The table below holds electron affinity and minimum direct gap for 15 films with (11-20) faces. All values were calculated with PBE using CP2K. Input structures: relaxed with PBEsol.

```
crystal,crystal structure,film,electron affinity (eV),minimum direct gap (eV)
GaInAs2(11-20),R3m,6.2 Å,4.5,0.69
GaAuTe2(11-20),R3m,8.9 Å,4.3,0.64
Zn3CdHgS5(11-20),R3m,7.8 Å,4.2,1.83
MgGeN2(11-20),P3m1,9.6 Å,4.1,0.75
InBAs2(11-20),P3m1,3.8 Å,4.1,0.95
Ga2SbAs(11-20),R3m,10.4 Å,4.0,0.66
Al2Ga2InAs5(11-20),R3m,8.1 Å,4.0,1.38
In2SbP(11-20),R3m,8.8 Å,3.9,0.95
ScAlP2(11-20),P3m1,8.0 Å,3.8,1.44
Ge(11-20),R-3,"6.2 Å, H-capped",3.7,1.23
GaInSb2(11-20),P3m1,4.5 Å,3.7,1.29
LiAlS2(11-20),P3m1,5.6 Å,3.6,2.96
BN(11-20),wurtzite,5.1 Å,2.6,3.93
MgScGaO4(11-20),R3m,4.9 Å,2.6,3.12
K4TeSe(11-20),R-3m,8.3 Å,2.1,1.68
```

Where the electron affinity is larger, the minimum direct gap is mostly smaller. Zn3CdHgS5(11-20) and In2SbP(11-20) go against the trend. Electron affinity: 4.2 eV and 3.9 eV. Minimum direct gap: 1.83 eV and 0.95 eV, so the minimum direct gap of Zn3CdHgS5(11-20) is larger. The 4 crystals that contain arsenic average 0.92 eV in minimum direct gap. The others average 1.80 eV. The largest minimum direct gap belongs to BN(11-20) (3.93 eV) and the smallest to GaAuTe2(11-20) (0.64 eV).